VASP calculations at the PBEsol level supplied the maximum gap near the Fermi level and substitution energy of the 9 chlorine-doped crystals collected here.

| crystal | crystal structure | defect | max. gap near the Fermi level (eV) | substitution energy (eV) |
|---|---|---|---|---|
| Mg2SiO4 | P-3m1 | Cl-doped, cell of 42 atoms | 3.24 | 5.46 |
| Cr2O3 | R-3c | Cl-doped, cell of 40 atoms | 1.21 | 4.83 |
| Ba2ZrHfO6 | P4/mmm | Cl-doped, cell of 30 atoms | 3.08 | 4.44 |
| GeSnO4 | Cmmm | Cl-doped, cell of 24 atoms | 0.36 | 3.28 |
| MgZnS2 | P-4m2 | Cl-doped, +1.5% biaxial strain in the (001) plane, cell of 32 atoms | 2.39 | 1.36 |
| Mn2SeS | R-3m | Cl-doped, cell of 28 atoms | 0.52 | −0.06 |
| TlAg2I3 | Cmcm | Cl-doped, cell of 24 atoms | 2.07 | −0.16 |
| MoAsBr | – | Cl-doped, sheet, cell of 36 atoms | 0.73 | −0.56 |
| KNaI2 | R-3m | Cl-doped, cell of 28 atoms | 3.67 | −0.59 |

Set against each other, the maximum gaps near the Fermi level and substitution energies of these crystals scatter without a clear pattern.

The defects are neutral, and their energies refer to atoms exchanged with the pure elements.